**Table of maximum zone-centre phonon frequency without LO shift and mean nearest-neighbour distance for crystals of space group C2/m**

For each of 13 crystals of space group C2/m, the maximum zone-centre phonon frequency without LO shift and mean nearest-neighbour distance were calculated with PET-OMat-S using UPET and are given in the table below.

\begin{tabular}{lrr}
\hline
crystal & max. phonon at Γ, no LO shift (cm⁻¹) & mean nearest-neighbour distance (Å) \\
\hline
CrFeB8 & 935 & 1.78 \\
Ni3RuN & 654 & 1.91 \\
Ti3WO8 & 707 & 1.98 \\
Ti5C2N3 & 652 & 2.12 \\
La4NiPdO8 & 705 & 2.15 \\
Ta6CN2 & 641 & 2.19 \\
Sc3In2N5 & 558 & 2.26 \\
Zr3HfN4 & 503 & 2.26 \\
Y3In4N7 & 542 & 2.37 \\
CoNiCu & 280 & 2.44 \\
Co2Cu4Ag & 250 & 2.47 \\
Mn3Ga2Fe3 & 275 & 2.52 \\
SnPb4Se4S & 170 & 3.03 \\
\hline
\end{tabular}

As a rule, the maximum zone-centre phonon frequency without LO shift is lower for the crystals whose mean nearest-neighbour distance is larger. One exception is Ti3WO8 against Ni3RuN: Ti3WO8 has the larger mean nearest-neighbour distance (1.98 Å against 1.91 Å), yet its maximum zone-centre phonon frequency without LO shift is higher (707 cm⁻¹ against 654 cm⁻¹). The extremes of maximum zone-centre phonon frequency without LO shift are 935 cm⁻¹ for CrFeB8 and 170 cm⁻¹ for SnPb4Se4S.